The table below lists the maximum atomic spin moment, gap between filled and empty levels and defect formation energy of 12 point defects in crystals that contain silicon, all calculated with PBE in ABINIT 10.8.3.

| crystal | crystal structure | defect | max. spin moment of an atom (μB) | gap between filled and empty levels (eV) | defect formation energy (eV) |
|---|---|---|---|---|---|
| SiO2 | P3_121 | Si vacancy, cell of 26 atoms | 0.74 | 0.27 | 16.0 |
| TiSiO4 | P2 | Ti vacancy (site 2 of 3), cell of 35 atoms | 0.47 | 0.16 | 14.8 |
| ZrHfSi2O8 | I-4m2 | Si vacancy (site 1 of 2), cell of 35 atoms | 0.82 | 0.00 | 14.7 |
| Zn2SiO4 | I-42d | Si vacancy, cell of 27 atoms | 0.62 | 0.28 | 14.2 |
| Si2GeN4 | Pm | Si vacancy (site 1 of 4), cell of 27 atoms | 0.80 | 0.00 | 11.1 |
| Si5SnC6 | P31m | Si vacancy (site 1 of 2), cell of 35 atoms | 0.51 | 0.00 | 7.8 |
| SiGe5N8 | I-4 | Ge vacancy (site 1 of 2), cell of 27 atoms | 0.63 | 0.00 | 7.6 |
| SiGeSnN4 | Pm | Sn vacancy (site 1 of 2), cell of 27 atoms | 0.39 | 0.00 | 7.4 |
| SiC | P6_3mc | Si vacancy (site 1 of 2), +1.2% biaxial strain in the (0001) plane, cell of 31 atoms | 0.00 | 0.00 | 6.8 |
| Si3N4 | P31c | N vacancy (site 1 of 4), cell of 27 atoms | 0.22 | 0.48 | 5.4 |
| ZrSi5N8 | I-4 | N vacancy (next to 3 Si), cell of 27 atoms | 0.19 | 0.30 | 4.6 |
| Si5GeN8 | I-4 | N vacancy (next to 1 Ge and 2 Si), cell of 27 atoms | 0.18 | 0.33 | 3.9 |

- One trend stands out: when the maximum atomic spin moment is larger, the defect formation energy is in most cases higher too.
- Not every pair follows it. Compare the Si vacancy in Si2GeN4 and the Ti vacancy in TiSiO4: the maximum atomic spin moment of the Si vacancy in Si2GeN4 is 0.80 μB, that of the Ti vacancy in TiSiO4 is 0.47 μB, but for the defect formation energy we find 11.1 eV for the Si vacancy in Si2GeN4 and 14.8 eV for the Ti vacancy in TiSiO4, so the defect formation energy of the Si vacancy in Si2GeN4 is lower.
- Another counterexample comes from the Si vacancy in ZrHfSi2O8 and the Si vacancy in SiO2. If you look at the maximum atomic spin moment, the Si vacancy in ZrHfSi2O8 has the larger value (0.82 μB against 0.74 μB). Now look at the defect formation energy. Here the Si vacancy in ZrHfSi2O8 has 14.7 eV and the Si vacancy in SiO2 has 16.0 eV, so the defect formation energy of the Si vacancy in ZrHfSi2O8 is lower than that of the Si vacancy in SiO2.
- Looking down the column, the Si vacancy in ZrHfSi2O8 has the largest maximum atomic spin moment in the table (0.82 μB), while the Si vacancy in SiC has the smallest (0.00 μB).
- Compare the Si vacancy in Zn2SiO4 and the Ge vacancy in SiGe5N8: their maximum atomic spin moment is nearly the same (0.62 μB and 0.63 μB), but their defect formation energy differs clearly (14.2 eV and 7.6 eV).
- If we average separately, the 4 crystals that contain oxygen reach a mean maximum atomic spin moment of 0.66 μB, and the rest reach 0.36 μB.

A note on the defects: they are neutral, and their energies are for atoms exchanged with the pure elements.